The entries in the table are the maximum atomic spin moment and degree of spin polarisation near the Fermi level of 17 crystals of three elements, computed with PBEsol in Quantum ESPRESSO 7.5.

```
crystal	structure	max. spin moment of an atom (μB)	degree of spin polarisation (%)
MnPtSn	P4_2/mmc	3.946	17.12
FeAuPt2	P4/mmm	3.304	67.10
Fe3Ni3Pt2	Pmmm	2.909	42.99
Fe4Co3Pd	P4/mmm	2.882	55.59
MnFe4Co3	P4/mmm	2.767	3.06
NbCrSe4	Cmmm	2.312	30.17
MnAl2Fe	P4/mmm	2.191	60.17
CoNiPt	P3m1	1.884	69.83
MnW2B2	P4/mbm	1.733	9.67
FeCoB2	I-4m2	1.485	45.79
InCoO3	cubic perovskite	1.285	70.76
VMo2S4	C2/m	1.132	11.65
Co4BC	I422	1.023	55.86
LiFeO2	R-3m	0.884	100.00
ZrVTe8	P422	0.638	18.38
VNiAs2	Pmn2_1	0.635	26.82
Ni2CuRu	R3m	0.378	16.29
```

The maximum atomic spin moment ranges from 0.378 μB for Ni2CuRu to 3.946 μB for MnPtSn. If the crystals are sorted by degree of spin polarisation near the Fermi level, their maximum atomic spin moment shows no clear pattern. Fe4Co3Pd and Co4BC have nearly the same degree of spin polarisation near the Fermi level (55.59 % and 55.86 %), but clearly different values of maximum atomic spin moment, 2.882 μB and 1.023 μB.